# Density and volume per atom of crystals that contain selenium

Using VASP at the PBEsol level, we calculated the density and volume per atom of 9 crystals that contain selenium. The values are listed below. Unlike the other columns, the mean atomic mass was not calculated. It is fixed by the formula of each crystal.

| crystal | density (g/cm³) | mean atomic mass (u) | volume per atom (Å³) |
|---|---|---|---|
| Ir3RuSe8 (R-3) | 10.13 | 109.12 | 17.9 |
| CdHg4Se5 (I-4m2) | 7.53 | 130.96 | 28.9 |
| Nb2Se3 (P2_1/m) | 7.20 | 84.55 | 19.5 |
| GeBi2Te3Se (Imm2) | 7.11 | 136.05 | 31.8 |
| Zn2CdHg5Se4S4 (Amm2) | 6.92 | 105.64 | 25.4 |
| Cd3Hg3Te5Se (P3m1) | 6.85 | 138.00 | 33.4 |
| Cd2Cu3AgSn2Se8 (C2) | 5.82 | 87.03 | 24.8 |
| Cd6Te5Se (P3m1) | 5.80 | 115.95 | 33.2 |
| Cu3AsSe4 (Amm2) | 5.68 | 72.68 | 21.2 |

The volume per atom ranges from 17.9 Å³ for Ir3RuSe8 to 33.4 Å³ for Cd3Hg3Te5Se. Crystals with a larger volume per atom tend to have a higher mean atomic mass as well, although the trend is not perfect. Compare Cd2Cu3AgSn2Se8 with Ir3RuSe8: Cd2Cu3AgSn2Se8 has the larger volume per atom (24.8 Å³ against 17.9 Å³) but the lower mean atomic mass (87.03 u against 109.12 u).